The table lists the Drude plasma energy, product of resistivity and mean free path and longitudinal speed of sound of 9 crystals that contain germanium, calculated with PBEsol in the unnamed code.

| crystal | Drude plasma energy (eV) | resistivity × mean free path (×10⁻¹⁶ Ω m²) | longitudinal speed of sound (km/s) |
|---|---|---|---|
| Sc2GeTe (R-3m) | 2.761 | 38.6 | 4.9 |
| La2SiGe (Amm2) | 3.305 | 16.7 | 4.5 |
| NbWSi3Ge (P4mm) | 3.664 | 22.7 | 7.0 |
| WMoGe (R3m) | 3.826 | 14.4 | 4.6 |
| TiTaSi3Ge (C2) | 4.247 | 20.5 | 6.7 |
| BaIn2AuGe (I4mm) | 4.291 | 20.9 | 3.3 |
| V2Si3Ge (Amm2) | 4.685 | 11.9 | 8.0 |
| TiMoGe2 (P4mm) | 5.065 | 11.8 | 6.0 |
| LiAuGe (P6_3/mmc) | 6.543 | 11.8 | 3.4 |

Of the crystals in the table, V2Si3Ge has the highest longitudinal speed of sound, 8.0 km/s, and BaIn2AuGe the lowest longitudinal speed of sound, 3.3 km/s. Knowing the longitudinal speed of sound of a crystal here says little about its Drude plasma energy. Averaged over the 4 crystals that contain silicon, the longitudinal speed of sound is 6.5 km/s. Over the remaining crystals it is 4.4 km/s.